For 6 crystals of space group Cm, the lattice parameter c, effective electron mass and band gap listed here come from calculations with HISS, carried out in the unnamed plane-wave code. The mean atomic mass shown alongside follows from the formula alone and is not a calculated result.

```json
[
  {"crystal": "Al2GaCd3Bi3Te3", "mean atomic mass (u)": 123, "c (Å)": 7.9099, "electron mass (mₑ)": 0.03, "band gap (eV)": 0.55},
  {"crystal": "Zn3In3As2PTe3", "mean atomic mass (u)": 92, "c (Å)": 7.4265, "electron mass (mₑ)": 0.09, "band gap (eV)": 1.47},
  {"crystal": "Zn3In3AsP2Te3", "mean atomic mass (u)": 88, "c (Å)": 7.3880, "electron mass (mₑ)": 0.10, "band gap (eV)": 1.59},
  {"crystal": "ZnInCuSe3", "mean atomic mass (u)": 80, "c (Å)": 5.7503, "electron mass (mₑ)": 0.13, "band gap (eV)": 1.48},
  {"crystal": "ZnAlCuSe3", "mean atomic mass (u)": 65, "c (Å)": 5.6428, "electron mass (mₑ)": 0.17, "band gap (eV)": 2.32},
  {"crystal": "B4AsP3", "mean atomic mass (u)": 26, "c (Å)": 5.5695, "electron mass (mₑ)": 0.32, "band gap (eV)": 1.96}
]
```

Arranged by mean atomic mass, the crystals fall into exactly the reverse of the sequence they take when arranged by effective electron mass. The largest effective electron mass in the table belongs to B4AsP3, at 0.32 mₑ, while Al2GaCd3Bi3Te3 sits at the other end with 0.03 mₑ. The 3 crystals in the table that contain tellurium have a mean effective electron mass of 0.07 mₑ, compared with 0.21 mₑ for the rest.